Calculated data: mean nearest-neighbour distance and band gap of 9 crystals of space group Pmm2 that contain sulfur. Method: PBE. Program: VASP.

```
crystal,mean nearest-neighbour distance (Å),band gap (eV)
Ta2S5,2.35,0.00
Ge4Te2SeS,2.73,0.20
Ta3VS10,2.32,0.00
CsScSO,2.38,1.34
ZnCd3S4,2.46,1.17
CdPbSeS,2.74,0.00
ZrHfPb2S6,2.52,1.20
GePbSeS,2.74,0.00
CdHgS2,2.58,0.19
```

The 3 crystals that contain selenium have a mean band gap of 0.07 eV. The others have a mean band gap of 0.65 eV. Band gap says little about mean nearest-neighbour distance in this set. No clear pattern shows.